## Crystals that contain zinc: formation energy, band gap and effective hole mass

Calculations with r2SCAN in VASP give the formation energy, band gap and effective hole mass of the 11 crystals that contain zinc listed in the table below.

| crystal | structure | formation energy (eV/atom) | band gap (eV) | hole mass (mₑ) |
|---|---|---|---|---|
| ZnCd2HgS4 | Cm | -0.68 | 1.21 | 0.39 |
| Zn3Cd3Te4Se2 | Pm | -0.61 | 0.82 | 0.23 |
| Zn2CdSe3 | Cmc2_1 | -0.81 | 1.57 | 0.31 |
| Ca3ZnO4 | Pm-3m | -2.75 | 1.67 | 1.09 |
| MgZn2CdTe4 | P-4m2 | -0.67 | 1.71 | 0.28 |
| MgZnGe2O4 | Cm | -1.59 | 1.40 | 0.76 |
| Zn3Cd2Te3Se2 | Cm | -0.64 | 1.20 | 0.24 |
| ZnCd8Hg3Se10S2 | P1 | -0.63 | 0.66 | 0.20 |
| ZnSe | wurtzite | -0.84 | 1.92 | 0.33 |
| Zn3Se2S | I-4m2 | -0.88 | 2.07 | 0.34 |
| ZnAlSbTe | R3m | -0.40 | 1.61 | 0.22 |

The formation energy tends to run against the effective hole mass. Crystals whose effective hole mass is larger mostly show a lower formation energy, though not in every case. The tendency does not hold for ZnCd2HgS4 and ZnSe. Here the crystal with the larger effective hole mass, ZnCd2HgS4 (0.39 mₑ against 0.33 mₑ), has the higher formation energy: -0.68 eV/atom against -0.84 eV/atom.

The 6 crystals that contain selenium have a mean effective hole mass of 0.28 mₑ, the others one of 0.55 mₑ. The effective hole mass spans a range from 0.20 mₑ for ZnCd8Hg3Se10S2 up to 1.09 mₑ for Ca3ZnO4.